Point defects in crystals that contain oxygen, with calculated maximum atomic spin moment and maximum gap near the Fermi level

For 13 point defects in crystals that contain oxygen, the maximum atomic spin moment and maximum gap near the Fermi level were calculated with rSCAN in VASP and collected in the table below. The crystal structures had been relaxed beforehand with r2SCAN.

| crystal | crystal structure | defect | max. spin moment of an atom (μB) | max. gap near the Fermi level (eV) |
|---|---|---|---|---|
| SrAu2O4 | I4_1/a | Au interstitial, cell of 29 atoms | 0.163 | 1.47 |
| LiO | P6_3/mmc | 2.78% As | 0.322 | 1.04 |
| SiO2 | P3_221 | Ga-doped, cell of 27 atoms | 0.202 | 5.85 |
| TiVO3 | R3c | 25% Pb | 2.384 | 0.27 |
| LiTaO3 | R3c | Pd-doped, cell of 40 atoms | 0.779 | 1.14 |
| WSnO4 | P2_13 | In-doped, cell of 24 atoms | 0.432 | 1.44 |
| SnO2 | P4_2/mnm | Mo-doped, cell of 24 atoms | 1.671 | 0.99 |
| MnWO4 | P2/c | W vacancy, cell of 23 atoms | 3.765 | 0.34 |
| LaYO3 | P3m1 | La vacancy, cell of 29 atoms | 0.262 | 4.43 |
| Y2TaNbO8 | C2 | Zr-doped, cell of 24 atoms | 0.716 | 3.28 |
| K2TaNbO6 | Fm-3m | Nb vacancy, cell of 39 atoms | 0.530 | 1.37 |
| BaWO4 | I4_1/a | Cl-doped, cell of 24 atoms | 0.767 | 2.87 |
| ScAl2GaO6 | R3 | Al vacancy (site 1 of 2), cell of 39 atoms | 0.502 | 4.71 |

The crystals with the larger maximum atomic spin moment generally had the smaller maximum gap near the Fermi level. Not every crystal followed this tendency. Cl-doped BaWO4, with a maximum atomic spin moment of 0.767 μB, had a larger maximum atomic spin moment than LiO with 2.78% As (0.322 μB), yet its maximum gap near the Fermi level of 2.87 eV was larger than the 1.04 eV of LiO with 2.78% As. Ga-doped SiO2 showed the largest maximum gap near the Fermi level in the table (5.85 eV), while the smallest maximum gap near the Fermi level, 0.27 eV, was found for TiVO3 with 25% Pb.